# Density of states near the Fermi level and Fermi velocity computed for crystals that contain carbon

For 11 crystals that contain carbon, the density of states near the Fermi level and Fermi velocity given below were obtained from PBEsol calculations performed with Quantum ESPRESSO 7.5. These calculations were performed on structures relaxed earlier with r2SCAN. The values of the mean atomic mass derive from the formula of each crystal, not from the calculations.

| crystal | structure | DOS within 0.2 eV of the Fermi level (states/eV per atom) | mean atomic mass (u) | mean Fermi velocity (×10⁵ m/s) |
|---|---|---|---|---|
| TaWC2 | Pmm2 | 0.617 | 97.2 | 3.669 |
| Nb2SiC | R-3m | 0.636 | 56.5 | 4.452 |
| TiNbCN | P4/mmm | 0.372 | 41.7 | 7.443 |
| HfWC2 | Pmm2 | 0.732 | 96.6 | 3.026 |
| NbMoCN | P4/mmm | 0.558 | 53.7 | 6.101 |
| NbWC2 | Pmm2 | 0.619 | 75.2 | 3.643 |
| ZrWC2 | Pmm2 | 0.769 | 74.8 | 2.922 |
| Nb2GeC | R-3m | 0.595 | 67.6 | 4.847 |
| HfNbCN | P4/mmm | 0.351 | 74.4 | 8.196 |
| VWC2 | Pmm2 | 0.737 | 64.7 | 2.959 |
| ZrNbCN | P4/mmm | 0.368 | 52.5 | 7.825 |

The density of states near the Fermi level is highest for ZrWC2 (0.769 states/eV per atom) and lowest for HfNbCN (0.351 states/eV per atom). The Fermi velocity tends to be lower where the density of states near the Fermi level is higher, although the trend is not strict. One departure from the trend involves Nb2SiC and TaWC2: Nb2SiC has the higher density of states near the Fermi level of the two (0.636 states/eV per atom versus 0.617 states/eV per atom) but the higher Fermi velocity (4.452 ×10⁵ m/s versus 3.669 ×10⁵ m/s). The density of states near the Fermi level decreases with each step down the group, as seen in the series VWC2 0.737 states/eV per atom, NbWC2 0.619 states/eV per atom, TaWC2 0.617 states/eV per atom. Averaged over the 4 crystals that contain nitrogen, the density of states near the Fermi level is 0.412 states/eV per atom, and over the others 0.672 states/eV per atom.